# Calculated density and volume per atom of crystals of the Cu3Au type

This table holds calculated density and volume per atom for 11 crystals of the Cu3Au type. The method is PBE, and the program is the unnamed code. Unlike the other columns, mean atomic mass is taken from the formula rather than calculated.

```
crystal  density (g/cm³)  volume per atom (Å³)  mean atomic mass (u)
W3Ge                16.4                  15.8                156.04
Be3Hg                8.1                  11.7                 56.91
Mn3H                 7.2                   9.6                 41.46
AuSi3                7.1                  16.4                 70.31
NiGe3                7.0                  16.4                 69.15
Co3F                 6.9                  11.8                 48.95
InO3                 6.4                  10.5                 40.70
ZrP3                 4.7                  16.2                 46.04
CoCl3                3.4                  20.3                 41.32
CsCl3                3.2                  31.4                 59.81
Cs3Mg                2.3                  77.6                105.76
```

Of all entries, Cs3Mg has the largest volume per atom (77.6 Å³) and Mn3H the smallest (9.6 Å³). A higher density tends to go with a smaller volume per atom.

Compare W3Ge with InO3. With 16.4 g/cm³, W3Ge has the higher density (against 6.4 g/cm³), yet its volume per atom of 15.8 Å³ is larger than the 10.5 Å³ of InO3. W3Ge is denser than InO3 despite its larger volume per atom, because its atoms are heavier on average: 156.04 u against 40.70 u. Density is the mean atomic mass divided by the volume per atom, so the heavier atoms outweigh the extra room. Another exception: AuSi3 has a higher density than Co3F (7.1 g/cm³ against 6.9 g/cm³) and still a larger volume per atom (16.4 Å³ against 11.8 Å³). Although AuSi3 has the larger volume per atom, it is denser than Co3F. Its atoms are heavier on average, at 70.31 u compared with 48.95 u, and since density is mean atomic mass over volume per atom, this decides it.